### Computed elastic constant C12 and volume per atom for crystals that contain platinum

Listed below are the elastic constant C12 and volume per atom of 11 crystals that contain platinum, as calculated in UPET with PET-OMat-S. The column for the mean atomic mass is derived from the formula of each crystal rather than from the calculations.

```
crystal       structure  C12 (GPa)  volume per atom (Å³)  mean atomic mass (u)
Sr2Cd5Pt5         P-6m2         53                  21.8                 142.7
ZnIn3Pt2            R3m         78                  21.6                 133.3
SrZrPt4           F-43m        122                  18.9                 159.9
Al4Pt2Ru2Mo        P3m1        146                  17.4                  88.5
Al2GaPt2           P3m1        102                  16.5                 102.8
MnAgPtGe          F-43m        111                  16.1                 107.6
PtIrSiGe           P4mm        188                  15.2                 122.0
NiPd2PtSi2        P-4m2        134                  15.0                  87.1
V3Pt2Re3          P-6m2        207                  14.6                 137.7
Co2NiPt            P4mm        255                  12.2                  92.9
Ni3Pt        Cu3Au type        168                  12.1                  92.8
```

- The highest elastic constant C12 in the table belongs to Co2NiPt, at 255 GPa, while the lowest is that of Sr2Cd5Pt5, at 53 GPa.
- In most cases, a higher elastic constant C12 is accompanied by a smaller volume per atom.
- SrZrPt4 departs from this tendency: its elastic constant C12 is higher than that of Al2GaPt2 (122 GPa against 102 GPa), yet its volume per atom is larger (18.9 Å³ against 16.5 Å³).
- The mean elastic constant C12 is 186 GPa for the 3 crystals that contain nickel and 126 GPa for those that do not.